### Table of gap between filled and empty levels, maximum atomic spin moment, distance to the site's neighbours and substitution energy: nitrogen-doped crystals

The following table holds 6 nitrogen-doped crystals together with their gap between filled and empty levels, maximum atomic spin moment, distance to the site's neighbours and substitution energy, all calculated by me with r2SCAN in VASP 6.6.1.

| crystal | crystal structure | defect | gap between filled and empty levels (eV) | max. spin moment of an atom (μB) | mean distance to neighbours (Å) | substitution energy (eV) |
|---|---|---|---|---|---|---|
| KLaTi2O6 | P4/mmm | N-doped, cell of 40 atoms | 0.000 | 0.524 | 1.943 | 5.6 |
| NaLaZr2O6 | Imm2 | N-doped, cell of 30 atoms | 1.400 | 0.559 | 2.156 | 5.4 |
| AlInO3 | P6_3/mmc | N-doped, cell of 30 atoms | 0.000 | 0.436 | 1.907 | 5.6 |
| KS | P-62m | N-doped, cell of 36 atoms | 0.000 | 0.466 | 1.678 | 3.6 |
| YScO3 | R32 | N-doped, cell of 30 atoms | 1.366 | 0.555 | 2.309 | 5.4 |
| SiO2 | I-42d | N-doped, cell of 24 atoms | 1.735 | 0.584 | 1.702 | 5.3 |

Crystals with a larger gap between filled and empty levels mostly have a larger maximum atomic spin moment as well.